**Films with (100) faces: work function and density of states near the Fermi level**

The work function and density of states near the Fermi level shown here were calculated for 14 films with (100) faces with SIESTA 5.4.2 at the vdW-DF-cx level. Before these calculations, the structures were relaxed with PBE.

```
crystal        crystal structure    film  work function (eV)  DOS within 0.2 eV of the Fermi level (states/eV per atom)
TaNbTeC(100)                Imm2   6.4 Å                 3.7                                                      0.527
Co2NiSi6(100)               Immm   7.6 Å                 4.9                                                      0.545
VO2(100)                P4_2/mnm  13.7 Å                 5.8                                                      0.457
Al4CuIr(100)                I422   6.1 Å                 4.2                                                      0.395
NiPd(100)                   Pmmn   5.4 Å                 4.5                                                      1.972
In4CuAg(100)                I422  10.3 Å                 3.8                                                      0.490
CrO2(100)               P4_2/mnm   4.4 Å                 5.8                                                      0.356
TiSi(100)                   Pnma  13.1 Å                 2.7                                                      0.543
InNi2Bi(100)              Pmn2_1   4.1 Å                 3.9                                                      0.821
YFe2B2(100)               I4/mmm   3.6 Å                 2.6                                                      0.718
HfWO4(100)                 I-4m2   8.1 Å                 3.4                                                      0.478
LaIr2Si2(100)             I4/mmm   6.2 Å                 3.9                                                      0.625
Pd4S(100)                P-42_1c  10.4 Å                 4.8                                                      0.847
WMo(100)                    Cmmm  11.1 Å                 3.5                                                      0.899
```

Density of states near the Fermi level and work function do not appear to be linked in any clear way here. Averaged over the 3 crystals that contain nickel, the density of states near the Fermi level is 1.113 states/eV per atom. For the remaining crystals it is 0.576 states/eV per atom.